## Films with (100) faces that contain boron and their calculated surface energy and mean nearest-neighbour distance

I ran PET-OMat-S calculations in UPET for 20 films with (100) faces that contain boron, and the table gives the resulting surface energy and mean nearest-neighbour distance.

```
crystal        crystal structure    film  surface energy (J/m²)  mean nearest-neighbour distance (Å)
RuB2(100)                   Pmmn  18.5 Å                   2.38                                 1.91
CoB(100)                    Pnma  10.2 Å                   2.86                                 1.93
Ta3B2(100)                P4/mbm  12.4 Å                   3.09                                 2.18
CoW2B2(100)                 Immm   9.5 Å                   3.98                                 2.07
Ni2B(100)                 I4/mcm   7.4 Å                   2.68                                 2.02
AlFe2B2(100)                Cmmm   5.8 Å                   2.80                                 1.99
Ti2BC(100)                P2_1/m   4.4 Å                   1.59                                 2.01
Al2B3N5(100)                  C2  12.5 Å                   2.20                                 1.59
Mn2AlB2(100)                Cmmm   7.2 Å                   3.01                                 2.00
YNi2B2C(100)              I4/mmm   3.5 Å                   1.99                                 1.79
Mn2B(100)                 I4/mcm   7.5 Å                   3.60                                 2.13
MgAlB4(100)                 Immm   6.1 Å                   2.38                                 1.91
HfVB2(100)                Pmn2_1   9.2 Å                   2.93                                 2.03
B3P2N(100)                  Imm2   7.5 Å                   1.14                                 1.67
CoNiB2(100)               Pmn2_1   4.5 Å                   2.70                                 1.93
V3B2(100)                 P4/mbm   5.7 Å                   3.73                                 2.01
YFe2B2(100)               I4/mmm   5.4 Å                   2.48                                 2.10
HfTiB2(100)               Pmn2_1   7.8 Å                   2.81                                 2.06
CeNi2B2C(100)             I4/mmm   3.6 Å                   1.88                                 1.82
AlB2N3(100)                I-4m2   4.1 Å                   2.30                                 1.58
```

- As a rule, though not without exceptions, a higher surface energy goes together with a larger mean nearest-neighbour distance in this table.
- One departure from the trend: Mn2AlB2(100) has a higher surface energy than YFe2B2(100) (3.01 J/m² versus 2.48 J/m²), while its mean nearest-neighbour distance is smaller (2.00 Å versus 2.10 Å).
- RuB2(100) and Ti2BC(100) form a further exception: RuB2(100) has the higher surface energy (2.38 J/m² against 1.59 J/m²), yet its mean nearest-neighbour distance of 1.91 Å is smaller than the 2.01 Å of Ti2BC(100).